## Results for crystals that contain sulfur: formation energy, minimum optical phonon frequency, maximum zone-centre phonon frequency without LO shift and band gap

For 17 crystals that contain sulfur, the formation energy, minimum optical phonon frequency, maximum zone-centre phonon frequency without LO shift and band gap were calculated with r2SCAN, using the unnamed plane-wave code. The results are collected in the following table.

<table>
<tr><th>crystal</th><th>formation energy (eV/atom)</th><th>min. optical phonon at Γ (cm⁻¹)</th><th>max. phonon at Γ, no LO shift (cm⁻¹)</th><th>band gap (eV)</th></tr>
<tr><td>Na6S5O (P31m)</td><td>−1.06</td><td>64.1</td><td>675.0</td><td>1.33</td></tr>
<tr><td>ZnAg2SnS4 (I-4)</td><td>−0.52</td><td>32.2</td><td>339.6</td><td>0.96</td></tr>
<tr><td>Hg4Se3S (P3m1)</td><td>−0.24</td><td>18.0</td><td>244.2</td><td>0.00</td></tr>
<tr><td>CdHg2S3 (Imm2)</td><td>−0.42</td><td>23.0</td><td>282.8</td><td>0.34</td></tr>
<tr><td>Zn3TeS2 (P3m1)</td><td>−0.78</td><td>47.4</td><td>331.1</td><td>0.77</td></tr>
<tr><td>In4Se3S (Pm-3m)</td><td>−0.54</td><td>22.3</td><td>152.1</td><td>0.00</td></tr>
<tr><td>Zr3Te2S (R32)</td><td>−1.21</td><td>116.9</td><td>254.5</td><td>0.00</td></tr>
<tr><td>Sr2MgS3 (P-3m1)</td><td>−2.15</td><td>90.8</td><td>316.2</td><td>2.93</td></tr>
<tr><td>MgPb2S3 (P-3m1)</td><td>−0.96</td><td>46.0</td><td>285.2</td><td>0.73</td></tr>
<tr><td>Na4Cd2CS2 (P4/mmm)</td><td>−0.17</td><td>38.0</td><td>330.5</td><td>0.00</td></tr>
<tr><td>NaInS2 (I-42d)</td><td>−1.09</td><td>86.2</td><td>334.2</td><td>2.52</td></tr>
<tr><td>BeCd5Se3S3 (P3m1)</td><td>−0.78</td><td>22.9</td><td>594.9</td><td>1.10</td></tr>
<tr><td>Li2PdS2 (Immm)</td><td>−1.02</td><td>87.8</td><td>466.0</td><td>0.86</td></tr>
<tr><td>ZnAu2SiSe2S2 (C2)</td><td>−0.36</td><td>41.3</td><td>455.8</td><td>1.02</td></tr>
<tr><td>CdPbS2 (P4/mmm)</td><td>−0.64</td><td>26.2</td><td>179.2</td><td>0.00</td></tr>
<tr><td>BeSO4 (F-43m)</td><td>−1.90</td><td>−144.3</td><td>1206.6</td><td>6.76</td></tr>
<tr><td>KNaTa2S6 (P4/mmm)</td><td>−1.12</td><td>−73.8</td><td>440.8</td><td>0.00</td></tr>
</table>

In most cases, a crystal with a larger band gap than another also had a higher maximum zone-centre phonon frequency without LO shift. This did not hold for Sr2MgS3 and Li2PdS2. The band gap of Sr2MgS3 was larger (2.93 eV against 0.86 eV), while its maximum zone-centre phonon frequency without LO shift was lower (316.2 cm⁻¹ against 466.0 cm⁻¹). Similarly, MgPb2S3 showed a larger band gap than KNaTa2S6 (0.73 eV and 0.00 eV, respectively) and nevertheless a maximum zone-centre phonon frequency without LO shift that was lower (285.2 cm⁻¹ and 440.8 cm⁻¹). Following common practice, imaginary phonon frequencies were entered in the table as negative values. A structure with one or more of them was regarded as unstable in that form.